## Crystals that contain cobalt: degree of spin polarisation near the Fermi level and mean nearest-neighbour distance

This table gives calculated values of the degree of spin polarisation near the Fermi level and mean nearest-neighbour distance for 10 crystals that contain cobalt. The calculations were carried out with r2SCAN in the unnamed code.

```
crystal             degree of spin polarisation (%)  mean nearest-neighbour distance (Å)
CaCo2O6 (P-31m)                              100.00                                 1.88
MnCoPtGe (F-43m)                              96.65                                 2.61
FeCo4Ni4 (I4/mmm)                             72.02                                 2.45
Co7Ni2 (P-31m)                                70.95                                 2.46
FeCoPt2 (F-43m)                               58.69                                 2.63
Fe2CoPt2 (I4mm)                               54.96                                 2.55
CoCu (Amm2)                                   53.43                                 2.47
NbCo6Mo (P4/mmm)                              53.04                                 2.53
CoPt3 (Cu3Au type)                            14.81                                 2.74
Fe2CoSi (F-43m)                                7.31                                 2.41
```

For the crystals listed, the mean nearest-neighbour distance and the degree of spin polarisation near the Fermi level appear to vary independently of each other. Although MnCoPtGe and FeCoPt2 are almost equal in mean nearest-neighbour distance, at 2.61 Å and 2.63 Å, their degree of spin polarisation near the Fermi level differs markedly: 96.65 % against 58.69 %. Of all the entries, CaCo2O6 shows the smallest mean nearest-neighbour distance and CoPt3 the largest, with values of 1.88 Å and 2.74 Å respectively.